Calculations with PBEsol in VASP give the defect formation energy, outward shift of the neighbours and maximum shift of a host atom of the 11 oxygen vacancies listed in the table below.

<table>
<tr><th>crystal</th><th>crystal structure</th><th>defect</th><th>defect formation energy (eV)</th><th>mean outward shift of neighbours (Å)</th><th>max. shift of a host atom (Å)</th></tr>
<tr><td>NaClO4</td><td>Cmcm</td><td>O vacancy (site 2 of 2), cell of 35 atoms</td><td>0.434</td><td>−0.2</td><td>0.42</td></tr>
<tr><td>IrWO6</td><td>P4/mmm</td><td>O vacancy (next to 2 Ir), cell of 31 atoms</td><td>2.791</td><td>0.1</td><td>0.10</td></tr>
<tr><td>MgZn4CdO6</td><td>Pmm2</td><td>O vacancy (next to 1 Cd and 3 Zn), cell of 23 atoms</td><td>3.329</td><td>−0.2</td><td>0.44</td></tr>
<tr><td>ZrTiPb2O6</td><td>Pmm2</td><td>O vacancy (next to 2 Zr), cell of 29 atoms</td><td>5.208</td><td>0.0</td><td>0.16</td></tr>
<tr><td>ZrTiO4</td><td>I-4m2</td><td>O vacancy (next to 2 Ti and 1 Zr), −1% biaxial strain in the (001) plane, cell of 29 atoms</td><td>5.311</td><td>0.2</td><td>0.20</td></tr>
<tr><td>Mg4ZnO5</td><td>I4/m</td><td>O vacancy (next to 4 Mg and 2 Zn), cell of 39 atoms</td><td>5.696</td><td>0.0</td><td>0.22</td></tr>
<tr><td>Zr2HfTiO8</td><td>I-42m</td><td>O vacancy (4-fold site), cell of 23 atoms</td><td>5.774</td><td>−0.1</td><td>0.23</td></tr>
<tr><td>ZrHfO4</td><td>P2_1/m</td><td>O vacancy (site 1 of 4), cell of 23 atoms</td><td>5.959</td><td>−0.1</td><td>0.15</td></tr>
<tr><td>TiO2</td><td>P6_222</td><td>O vacancy, cell of 26 atoms</td><td>6.097</td><td>−0.2</td><td>0.34</td></tr>
<tr><td>ZrHf3O8</td><td>Pmm2</td><td>O vacancy (site 3 of 6), cell of 23 atoms</td><td>6.205</td><td>−0.1</td><td>0.11</td></tr>
<tr><td>Ba2MgWO6</td><td>Fm-3m</td><td>O vacancy, cell of 29 atoms</td><td>6.247</td><td>0.0</td><td>0.09</td></tr>
</table>

As a broad tendency, the crystals with the larger maximum shift of a host atom are those with the smaller outward shift of the neighbours, but the tendency admits exceptions. Compare the O vacancy in ZrTiO4 with the O vacancy in ZrHf3O8. The maximum shift of a host atom is 0.20 Å for the O vacancy in ZrTiO4 and 0.11 Å for the O vacancy in ZrHf3O8, so that of the O vacancy in ZrTiO4 is larger. Even so, the outward shift of the neighbours of the O vacancy in ZrTiO4, 0.2 Å, is larger than that of the O vacancy in ZrHf3O8, −0.1 Å. The maximum shift of a host atom spans a range from 0.09 Å for the O vacancy in Ba2MgWO6 up to 0.44 Å for the O vacancy in MgZn4CdO6. Here the defects carry no charge, and atoms added or removed are exchanged with the pure elements.